# Table of maximum gap near the Fermi level, maximum shift of a host atom and defect formation energy for hydrogen interstitials

The table lists the maximum gap near the Fermi level, maximum shift of a host atom and defect formation energy of 11 hydrogen interstitials, calculated with r2SCAN in the unnamed plane-wave code.

```
crystal    crystal structure                            defect  max. gap near the Fermi level (eV)  max. shift of a host atom (Å)  defect formation energy (eV)
CrPb2O5                 C2/m  H interstitial, cell of 33 atoms                                 1.1                            0.3                          0.13
CaZnBiF               P4/nmm  H interstitial, cell of 33 atoms                                 0.5                            1.2                          0.76
CsAgO                 I4/mmm  H interstitial, cell of 37 atoms                                 1.7                            0.3                          0.95
In6AsP5                 C222  H interstitial, cell of 25 atoms                                 0.9                            0.5                          1.84
ZnCd3Se4               P-43m  H interstitial, cell of 33 atoms                                 1.2                            0.6                          2.13
YAlIn2O6                  R3  H interstitial, cell of 41 atoms                                 3.0                            0.2                          2.14
Si2GeSnO8               Imm2  H interstitial, cell of 37 atoms                                 3.2                            0.3                          2.56
Zn6SeS5                   Cm  H interstitial, cell of 25 atoms                                 1.8                            0.5                          2.74
ZrHf3O8                I-42m  H interstitial, cell of 25 atoms                                 4.4                            0.5                          3.19
ZrHfSi2O8              I-4m2  H interstitial, cell of 37 atoms                                 5.2                            0.4                          3.30
SiO2                  rutile  H interstitial, cell of 49 atoms                                 6.5                            0.2                          6.44
```

The defect formation energy follows the maximum gap near the Fermi level in most cases: a larger maximum gap near the Fermi level, a higher defect formation energy. The H interstitial in CrPb2O5 and the H interstitial in CaZnBiF do not follow this: the H interstitial in CrPb2O5 has the larger maximum gap near the Fermi level (1.1 eV against 0.5 eV), but its defect formation energy is lower (0.13 eV against 0.76 eV). Crystals that contain silicon, 3 in total, average 5.0 eV in maximum gap near the Fermi level. The remaining crystals average 1.8 eV. Neutral defects only. The reference for exchanged atoms is the pure elements.